Using CP2K 2026.2 at the PBE level, the change in volume per atom and substitution energy were worked out for 7 antimony-doped crystals, as the table shows.

<table>
<tr><th>crystal</th><th>crystal structure</th><th>defect</th><th>change in volume (%)</th><th>substitution energy (eV)</th></tr>
<tr><td>ReMoTe2S2</td><td>Imm2</td><td>Sb-doped, cell of 24 atoms</td><td>7.5</td><td>1.85</td></tr>
<tr><td>Si</td><td>R-3m</td><td>Sb-doped, −2.4% biaxial strain in the (111) plane, cell of 32 atoms</td><td>1.1</td><td>1.27</td></tr>
<tr><td>Sn3Te2Se</td><td>P-3m1</td><td>Sb-doped, −0.75% biaxial strain in the (0001) plane, cell of 24 atoms</td><td>0.9</td><td>0.99</td></tr>
<tr><td>In5As2P3</td><td>R3m</td><td>Sb-doped, cell of 30 atoms</td><td>1.5</td><td>0.47</td></tr>
<tr><td>Si2GeSn</td><td>R3m</td><td>Sb-doped, cell of 28 atoms</td><td>0.0</td><td>0.42</td></tr>
<tr><td>Si2Ge5Sn</td><td>P3m1</td><td>Sb-doped, cell of 32 atoms</td><td>0.4</td><td>0.42</td></tr>
<tr><td>YPtBi</td><td>half-Heusler</td><td>Sb-doped, cell of 24 atoms</td><td>-0.7</td><td>-0.47</td></tr>
</table>

The substitution energy ranged from -0.47 eV for Sb-doped YPtBi to 1.85 eV for Sb-doped ReMoTe2S2. Broadly, the crystals with the larger changes in volume per atom were also those with the higher substitution energies. Not every pair followed this tendency. Sb-doped In5As2P3 had the larger change in volume per atom (1.5 % against 1.1 % for Sb-doped Si), yet its substitution energy was lower: 0.47 eV against 1.27 eV.

Here the defects were neutral. Atoms added or removed were exchanged with the pure elements, and the energies reflect that.